The table covers 10 crystals that contain bismuth. Each row gives density, mean nearest-neighbour distance and band gap as calculated with PBE+D3, using CP2K 2026.2.

```
crystal	density (g/cm³)	mean nearest-neighbour distance (Å)	band gap (eV)
BiSb7Te12 (R3m)	6.5	3.0624	0.0
BiAsPI (P3m1)	6.6	2.8506	0.0
Bi3SbTe3S3 (Cm)	6.7	2.8558	0.5
Bi2Sb2TeSe2S3 (Pm)	6.3	2.8160	0.5
CsBi2 (cubic Laves)	7.8	3.6658	0.0
PbBi5 (P-62m)	11.0	3.5065	0.0
BiS2 (C2/m)	6.2	2.4758	1.0
BiSb3Te6 (R3m)	6.6	3.0807	0.0
InBiO3 (Pnma)	8.6	2.2156	2.3
Bi2Se (P-3m1)	8.8	3.0325	0.0
```

I see a tendency for the band gap to be smaller in crystals whose mean nearest-neighbour distance is larger. Against this tendency, Bi3SbTe3S3 has a larger mean nearest-neighbour distance than BiAsPI (2.8558 Å against 2.8506 Å) and yet a larger band gap (0.5 eV against 0.0 eV). The mean nearest-neighbour distance is largest for CsBi2, at 3.6658 Å, and smallest for InBiO3, at 2.2156 Å. With PBE+D3, calculated band gaps are usually below the measured ones.